The volume per atom and maximum atomic spin moment were calculated for 15 crystals that contain manganese. The method is PBE. The program is VASP. The mean atomic mass comes from the formula, not from the calculations.

| crystal | structure | volume per atom (Å³) | max. spin moment of an atom (μB) | mean atomic mass (u) |
|---|---|---|---|---|
| YMnNi2Pb2 | Amm2 | 19.5 | 3.45 | 112.61 |
| Mn3BiSb | R-3m | 18.6 | 3.10 | 99.11 |
| ZrMnSn | P-62m | 19.8 | 3.24 | 88.29 |
| K2MnTe2 | Ibam | 37.6 | 4.21 | 77.67 |
| LuMn2Fe2Ge2 | P2_12_12 | 14.4 | 2.34 | 77.40 |
| BaCa2MnAs3 | Pnma | 27.9 | 3.59 | 71.03 |
| Zr2Mn3Si | Ama2 | 14.6 | 1.33 | 62.56 |
| Mn4CrGa5Co10 | R-3m | 11.7 | 2.81 | 60.48 |
| Mn6Zn3Ni4 | I-43m | 13.3 | 3.43 | 58.50 |
| MnFeCo2 | Immm | 11.6 | 2.75 | 57.16 |
| LuMn6Al6 | Immm | 14.3 | 1.78 | 51.27 |
| Zr2Mn3Si4 | Cmce | 14.2 | 1.78 | 51.07 |
| Mn2P | P-62m | 11.6 | 2.70 | 46.95 |
| Li2Mn3B2 | Pbam | 10.1 | 2.10 | 28.62 |
| LiMnF3 | Pccn | 11.8 | 4.58 | 23.77 |

The volume per atom is largest for K2MnTe2 (37.6 Å³) and smallest for Li2Mn3B2 (10.1 Å³). Crystals with a larger volume per atom mostly have a higher mean atomic mass. K2MnTe2 is an exception. Its volume per atom is larger than that of YMnNi2Pb2 (37.6 Å³ against 19.5 Å³). But its mean atomic mass is lower: 77.67 u against 112.61 u. Mn4CrGa5Co10 and LiMnF3 have nearly the same volume per atom, 11.7 Å³ and 11.8 Å³. Their mean atomic mass differs clearly: 60.48 u against 23.77 u.